## Calculated volume per atom and density of crystals of space group F-43m that contain oxygen

This page gives calculated volume per atom and density for 10 crystals of space group F-43m that contain oxygen. The calculations were done in MACE 0.3.16 at the MACE-MPA-0 level.

| crystal | volume per atom (Å³) | density (g/cm³) |
|---|---|---|
| BaLaPbPO6 | 13.998 | 7.2 |
| BaZrNbPbO6 | 14.678 | 7.1 |
| BaNaHfNbO6 | 13.941 | 6.3 |
| KSrSnBiO6 | 14.660 | 6.2 |
| RbSrLaWO6 | 16.183 | 6.1 |
| KSrTiBiO6 | 13.689 | 5.8 |
| SrCaHfAlO6 | 12.385 | 5.8 |
| Ni4SiGeO8 | 10.001 | 5.5 |
| CaCdCo4O8 | 11.169 | 5.5 |
| Al4CoCuO8 | 9.822 | 4.3 |

- The volume per atom ranges from 9.822 Å³ for Al4CoCuO8 up to 16.183 Å³ for RbSrLaWO6.
- There is a rough trend that the volume per atom is larger where the density is higher.
- The trend breaks for BaLaPbPO6 and RbSrLaWO6. BaLaPbPO6 has a density of 7.2 g/cm³ and RbSrLaWO6 one of 6.1 g/cm³, yet the volume per atom is 13.998 Å³ for BaLaPbPO6 and 16.183 Å³ for RbSrLaWO6, so smaller for BaLaPbPO6.
- The density follows from two numbers: the mean atomic mass and the volume per atom. Divide the first (in u) by the second (in Å³) and multiply by 1.6605 to get g/cm³.